For 8 point defects in crystals that contain tellurium we calculated the maximum shift of a host atom, outward shift of the neighbours and defect formation energy with PBE in the unnamed plane-wave code, and the table collects the results.

```
crystal,crystal structure,defect,max. shift of a host atom (Å),mean outward shift of neighbours (Å),defect formation energy (eV)
ZnHg2TeS2,Imm2,"Te-on-Zn antisite, cell of 30 atoms",0.527,0.52,2.76
Zn3Hg3Te2Se3S,P31m,"Hg-on-Zn antisite, cell of 36 atoms",0.180,0.17,0.85
TiTeS,–,"Ti-on-Te antisite, sheet, cell of 36 atoms",0.341,0.11,2.58
AlAgTe2,R-3m,"Ag-on-Al antisite, cell of 52 atoms",0.109,0.11,0.81
Sn4TeSe2S5,Cm,"S vacancy (site 4 of 4), cell of 23 atoms",0.562,0.11,1.01
Ga2TeS2,I4_1md,"S vacancy, cell of 39 atoms",1.072,0.06,2.18
BiSbTe3,–,"Te-on-Bi antisite, sheet, cell of 20 atoms",0.457,0.04,1.17
SnPbTe2,C2/m,"Sn-on-Pb antisite, cell of 32 atoms",0.070,-0.05,0.25
```

If you sort by maximum shift of a host atom, the defect formation energy tends to climb along with it. It is a tendency, not a strict rule. The S vacancy in Sn4TeSe2S5 and the Ti-on-Te antisite in TiTeS go against the trend. The S vacancy in Sn4TeSe2S5 has the larger maximum shift of a host atom of the two (0.562 Å versus 0.341 Å), but its defect formation energy of 1.01 eV is lower than the 2.58 eV we get for the Ti-on-Te antisite in TiTeS.